## Calculated values of Young's modulus, transverse speed of sound, minimum optical phonon frequency and mean nearest-neighbour distance for crystals of four elements

This table holds calculated values, not measured ones: the Young's modulus, transverse speed of sound, minimum optical phonon frequency and mean nearest-neighbour distance of 13 crystals of four elements, obtained with PET-OMat-S in UPET 0.3.1.

```
crystal             Young's modulus (GPa)  transverse speed of sound (km/s)  min. optical phonon at Γ (cm⁻¹)  mean nearest-neighbour distance (Å)
ZrPdTe2S2 (P2/m)                    48.42                               1.8                            -69.2                                2.611
ZnCdHg4S6 (Cm)                      50.40                               1.7                             26.4                                2.491
Cs2ZrNi3F12 (R-3m)                  63.34                               2.5                             33.6                                2.124
Co2NiRuSi8 (Cm)                    108.76                               2.8                             79.7                                2.336
NiPt2IrSi4 (Pm)                    213.32                               2.7                             63.9                                2.394
Al5Ni2CuRu2 (P2/m)                 220.05                               3.6                            109.0                                2.533
Ta2NbSiC2 (I4mm)                   220.79                               2.9                             82.2                                2.280
YFeNiSi2 (I-4m2)                   224.96                               4.0                            172.3                                2.433
HfTiSnN3 (I4mm)                    228.53                               3.2                             92.6                                2.220
YSc4AlN6 (Cm)                      302.36                               5.2                           -177.6                                2.212
TaWMoP3 (Amm2)                     321.91                               3.6                             82.0                                2.481
Ti2TaPt3Rh6 (Pmm2)                 350.53                               3.2                             81.6                                2.720
ZrTi2VN4 (P4/mmm)                  352.63                               4.8                            118.4                                2.073
```

Of all the crystals here, ZrTi2VN4 has the highest Young's modulus (352.63 GPa), while ZrPdTe2S2 has the lowest (48.42 GPa). A higher transverse speed of sound usually goes with a higher Young's modulus here. Compare YFeNiSi2 with Ti2TaPt3Rh6. Although YFeNiSi2 has the higher transverse speed of sound, 4.0 km/s against 3.2 km/s, its Young's modulus of 224.96 GPa is lower than that of Ti2TaPt3Rh6, 350.53 GPa. The same kind of exception occurs with Al5Ni2CuRu2 and HfTiSnN3. Although Al5Ni2CuRu2 has a higher transverse speed of sound (3.6 km/s, versus 3.2 km/s for HfTiSnN3), its Young's modulus is lower, namely 220.05 GPa versus 228.53 GPa. Averaged over the 3 crystals that contain titanium, the Young's modulus is 310.56 GPa, compared with 177.43 GPa for the remaining crystals.

I follow the usual convention here and write imaginary phonon frequencies as negative numbers. Any negative value in the table therefore marks a structure that is not stable in this form.